### Crystals that contain nitrogen compared by elastic constant C33, band gap and volume per atom

Below are the elastic constant C33, band gap and volume per atom of 15 crystals that contain nitrogen. All values come from r2SCAN calculations run in VASP.

| crystal | structure | C33 (GPa) | band gap (eV) | volume per atom (Å³) |
|---|---|---|---|---|
| AlNO4 | I-4 | 75.6 | 6.7 | 10.9 |
| AcN | wurtzite | 78.8 | 0.3 | 24.9 |
| LaN | wurtzite | 86.7 | 1.5 | 21.8 |
| CuSbN2 | I-42d | 201.5 | 0.0 | 13.3 |
| Al3AsPN | P3m1 | 234.0 | 0.0 | 17.5 |
| Al2PN | R3m | 302.0 | 0.0 | 15.0 |
| ZrSiCN | P4/mmm | 318.8 | 0.0 | 11.2 |
| ScGa2N3 | P3m1 | 337.1 | 2.4 | 12.5 |
| Al6AsN5 | P31m | 345.8 | 3.5 | 11.9 |
| Sc3InN4 | P4/mmm | 356.6 | 0.7 | 11.8 |
| HfCrN2 | P4/mmm | 530.0 | 0.0 | 10.6 |
| ZrHfCN | P4/mmm | 556.8 | 0.0 | 12.3 |
| HfNbN2 | P4/mmm | 602.6 | 0.0 | 11.2 |
| TiMoN2 | P4/mmm | 602.9 | 0.0 | 9.8 |
| WN2 | P6_3/mmc | 1046.8 | 1.4 | 9.5 |

Looking at the elastic constant C33, WN2 comes out on top with 1046.8 GPa, and AlNO4 comes last with 75.6 GPa. There is a tendency for a higher elastic constant C33 to come with a smaller volume per atom, with some exceptions.

For ScGa2N3 against AlNO4 it works the other way: the higher elastic constant C33 belongs to ScGa2N3 (337.1 GPa against 75.6 GPa), but the volume per atom of ScGa2N3 is larger (12.5 Å³ against 10.9 Å³). We see this again when comparing ZrHfCN with ZrSiCN. The elastic constant C33 is 556.8 GPa for ZrHfCN and 318.8 GPa for ZrSiCN, and the volume per atom is 12.3 Å³ and 11.2 Å³ respectively, so ZrHfCN combines the higher elastic constant C33 with the larger volume per atom of the two. If we take only the 3 crystals that contain hafnium, the mean elastic constant C33 is 563.1 GPa. For the rest it is 332.2 GPa.